## Summary of density of states near the Fermi level, outward shift of the neighbours and defect formation energy for point defects in crystals that contain carbon

The following table gives the density of states near the Fermi level, outward shift of the neighbours and defect formation energy of 16 point defects in crystals that contain carbon, as calculated in the unnamed code with PBEsol.

```
crystal    crystal structure                                                               defect  DOS within 0.4 eV of the Fermi level (states/eV per atom)  mean outward shift of neighbours (Å)  defect formation energy (eV)
Ti4Al2WC3                R3m                                          W vacancy, cell of 39 atoms                                                       0.36                                −0.024                         3.072
Zr3HfC4                Pm-3m                  C vacancy (next to 2 Hf and 4 Zr), cell of 31 atoms                                                       0.22                                 0.078                         1.214
Hf3Al4C6                R-3m                    Al-on-Hf antisite (site 2 of 2), cell of 52 atoms                                                       0.15                                −0.014                         4.021
HfTa2NbC4               C2/m                                  Hf-on-Ta antisite, cell of 32 atoms                                                       0.29                                 0.032                        −0.631
Nb2AsC              P6_3/mmc                                         Nb vacancy, cell of 31 atoms                                                       0.30                                −0.023                         3.459
Zr3C2                   R-3c                                          C vacancy, cell of 29 atoms                                                       0.65                                 0.061                         1.656
MoSiC2                  P3m1                           Si vacancy (site 1 of 2), cell of 31 atoms                                                       0.42                                 0.182                         5.765
TaNbCN                  Pmm2                                          N vacancy, cell of 31 atoms                                                       0.49                                 0.029                         3.659
Nb2C               CdI2 type  C vacancy, −1% biaxial strain in the (0001) plane, cell of 26 atoms                                                       0.61                                 0.039                         1.258
V5Ga2C3                 R-3m                                   V-on-Ga antisite, cell of 40 atoms                                                       0.57                                 0.000                         1.284
Si5C3                   P3m1                            C vacancy (site 2 of 3), cell of 31 atoms                                                       0.11                                −0.271                        −1.262
ZrTa4C5                 C2/m                           Ta vacancy (site 1 of 2), cell of 29 atoms                                                       0.26                                 0.073                         5.166
Zr2CN                 P4/mmm                                    C-on-N antisite, cell of 32 atoms                                                       0.22                                −0.009                         1.976
TiC                     R-3m   C vacancy, +3% biaxial strain in the (111) plane, cell of 31 atoms                                                       0.25                                 0.094                         0.790
TaNb3V2C6               C2/m                     V-on-Nb antisite (site 1 of 2), cell of 36 atoms                                                       0.43                                −0.049                         0.388
NbVC2                   R-3m                                          V vacancy, cell of 27 atoms                                                       0.39                                 0.044                         5.089
```

Of the crystals in the table, the C vacancy in Zr3C2 has the highest density of states near the Fermi level, at 0.65 states/eV per atom, and the C vacancy in Si5C3 has the lowest, at 0.11 states/eV per atom. No consistent pattern links the density of states near the Fermi level to the outward shift of the neighbours here. Averaged over the 3 crystals that contain hafnium, the density of states near the Fermi level is 0.22 states/eV per atom, compared with 0.39 states/eV per atom for the rest. Defect energies are for neutral defects, with atoms exchanged with the pure elements.